Debye temperature, longitudinal speed of sound and volume per atom of crystals of space group C222

Listed below are the Debye temperature, longitudinal speed of sound and volume per atom of 11 crystals of space group C222. All values were obtained from MACE-MPA-0 calculations in MACE 0.3.16.

| crystal | elastic Debye temperature (K) | longitudinal speed of sound (km/s) | volume per atom (Å³) |
|---|---|---|---|
| W2MoSi6 | 645 | 7.973 | 13.4 |
| Ti2NbSi4Ge2 | 613 | 7.684 | 14.8 |
| Ti2VSi4Ge2 | 628 | 7.641 | 14.2 |
| Ti2TaSi4Ge2 | 567 | 7.071 | 14.7 |
| Cr8CN3 | 562 | 7.005 | 9.6 |
| Y2FeCo3B4 | 585 | 6.746 | 12.0 |
| V2Zn3Al3 | 412 | 5.704 | 14.2 |
| Al8CuPtIr2 | 355 | 5.353 | 15.7 |
| Cd6TeSeS4 | 185 | 3.604 | 28.5 |
| AlGaInSb2As | 187 | 3.393 | 23.9 |
| AgAuBi8 | 79 | 2.313 | 30.5 |

For most pairs of crystals in the table, the one with the higher Debye temperature also has the higher longitudinal speed of sound. An exception is Ti2VSi4Ge2: its Debye temperature is higher than that of Ti2NbSi4Ge2 (628 K against 613 K), yet its longitudinal speed of sound is lower (7.641 km/s against 7.684 km/s). In the series Ti2VSi4Ge2 628 K, Ti2NbSi4Ge2 613 K, Ti2TaSi4Ge2 567 K, one element is replaced by the next member down its group, and the Debye temperature decreases at each step. Among the listed crystals, the Debye temperature is highest for W2MoSi6 (645 K) and lowest for AgAuBi8 (79 K). The 4 crystals that contain silicon have a mean Debye temperature of 613 K, compared with 338 K for the others.